## Outward shift of the neighbours and density of states near the Fermi level for a set of point defects in crystals that contain thorium

The data set covers 18 point defects in crystals that contain thorium. For each of them it gives the outward shift of the neighbours and density of states near the Fermi level, calculated with r2SCAN using the unnamed code.

```
crystal	crystal structure	defect	mean outward shift of neighbours (Å)	DOS within 0.4 eV of the Fermi level (states/eV per atom)
ThCoSi3	I4mm	Th-on-Co antisite, cell of 25 atoms	0.34	0.5
ThAu	Cmcm	Au-on-Th antisite, cell of 24 atoms	0.11	0.9
ThGa	Pnma	Th vacancy (site 2 of 2), cell of 31 atoms	-0.01	0.8
ThGaSi	I-4m2	Si-on-Ga antisite, cell of 30 atoms	-0.02	0.6
ThRh3	Cu3Au type	Th-on-Rh antisite, cell of 32 atoms	0.07	0.8
ThAl8Pd4	I4/mmm	Th-on-Pd antisite, cell of 26 atoms	0.24	0.4
Th3Na	Cu3Au type	Na vacancy, cell of 31 atoms	-0.07	1.4
ThSbSe	P4/nmm	Se vacancy, cell of 23 atoms	0.03	0.5
Th3Y	Cu3Au type	Th vacancy, cell of 31 atoms	0.00	1.5
Th2SbN2	I4/mmm	Sb vacancy, −2% biaxial strain in the (001) plane, cell of 24 atoms	-0.04	0.2
Th2SiGe	Pmc2_1	Th vacancy (next to 4 Ge and 3 Si), cell of 31 atoms	0.04	0.6
Th2Ga	I4/mcm	Ga vacancy, cell of 23 atoms	0.02	1.0
ThCu2Si2	I4/mmm	Cu vacancy, cell of 24 atoms	-0.05	0.3
ThRhSi3	I4mm	Si vacancy (5-fold site), cell of 24 atoms	0.15	0.4
ThSc3As4	Pm-3m	Th vacancy, cell of 31 atoms	-0.09	0.2
ThAgPO	P4/nmm	Th vacancy, cell of 31 atoms	0.24	0.3
ThPt2	cubic Laves	Th vacancy, cell of 23 atoms	-0.10	0.5
ThTiB4	Cmmm	Ti vacancy, cell of 23 atoms	0.04	0.3
```

The largest outward shift of the neighbours in the table belongs to the Th-on-Co antisite in ThCoSi3, at 0.34 Å, and the smallest to the Th vacancy in ThPt2, at -0.10 Å. In this table, density of states near the Fermi level and outward shift of the neighbours show no clear relation.